**Calculated density of states near the Fermi level and work function of films with (100) faces that contain silicon**

The entries of the following table give the density of states near the Fermi level and work function of 12 films with (100) faces that contain silicon, as computed with PW91 in SIESTA 5.4.2. Before these calculations, the structures were relaxed with a different method, PBEsol.

| crystal | crystal structure | film | DOS within 0.2 eV of the Fermi level (states/eV per atom) | work function (eV) |
|---|---|---|---|---|
| TiSi(100) | Pnma | 9.7 Å | 0.54 | 2.7 |
| ZrHfSi2(100) | Pmn2_1 | 3.8 Å | 0.59 | 3.7 |
| NbWMoSi6(100) | Fmm2 | 9.1 Å | 0.56 | 4.0 |
| HfCo2Si2(100) | I4/mmm | 7.4 Å | 0.97 | 4.3 |
| Pd2SiGe(100) | P2_1 | 9.9 Å | 0.34 | 4.5 |
| NbIrSi(100) | Pnma | 9.6 Å | 0.50 | 4.6 |
| CoPtSiGe(100) | Pmn2_1 | 5.2 Å | 0.57 | 4.6 |
| PtIrSiGe(100) | Pmn2_1 | 5.4 Å | 0.41 | 4.7 |
| NiPtSiGe(100) | Pmn2_1 | 7.0 Å | 0.46 | 4.7 |
| CoPtSi2(100) | Pmn2_1 | 8.6 Å | 0.51 | 4.7 |
| Si3C(100) | Pmn2_1 | 8.4 Å | 0.17 | 4.7 |
| CoNi2Si6(100) | Immm | 7.6 Å | 0.26 | 4.8 |

Sorting the crystals by density of states near the Fermi level reveals a general tendency for the work function to be smaller where the density of states near the Fermi level is higher. The trend does not hold for every pair. For CoPtSi2(100) the density of states near the Fermi level is 0.51 states/eV per atom, higher than the 0.34 states/eV per atom of Pd2SiGe(100), but the work function of CoPtSi2(100) is 4.7 eV, which is larger than the 4.5 eV found for Pd2SiGe(100). Among all entries, the highest density of states near the Fermi level is found for HfCo2Si2(100) and the lowest density of states near the Fermi level for Si3C(100), with values of 0.97 states/eV per atom and 0.17 states/eV per atom respectively.